### Calculated effective electron mass, mean nearest-neighbour distance and formation energy of crystals that contain lithium

The table below lists the effective electron mass, mean nearest-neighbour distance and formation energy of 8 crystals that contain lithium, calculated with PBE in Quantum ESPRESSO. Unlike the other columns, the mean atomic mass is derived from the formula alone and was not calculated.

```
crystal	structure	mean atomic mass (u)	electron mass (mₑ)	mean nearest-neighbour distance (Å)	formation energy (eV/atom)
LiAsO2	R-3m	28.5	0.41	2.212	-1.1846
NaLi3H4	Pm-3m	6.0	0.39	2.142	-0.3104
LiPb2IO6	Fm-3m	64.4	0.87	2.121	-0.9666
SrLi2TaNbO7	I4mm	40.6	0.45	2.044	-2.7508
Li2Pd4BiAsO8	P4mm	53.2	0.51	2.000	-0.9942
Li2NbSbO6	R3	32.5	0.72	1.993	-2.0840
Li2HfMoO6	C2	38.4	4.19	1.968	-2.4599
Li4AlGa2InO8	C2	27.3	0.43	1.878	-2.0929
```

There is a general tendency for the mean atomic mass to be higher in crystals with a larger effective electron mass. The tendency does not hold for Li2NbSbO6 and SrLi2TaNbO7: with 0.72 mₑ the effective electron mass of Li2NbSbO6 is larger than the 0.45 mₑ of SrLi2TaNbO7, while the mean atomic mass of Li2NbSbO6, 32.5 u, is lower than that of SrLi2TaNbO7, 40.6 u. The largest effective electron mass in the table belongs to Li2HfMoO6 (4.19 mₑ), the smallest to NaLi3H4 (0.39 mₑ).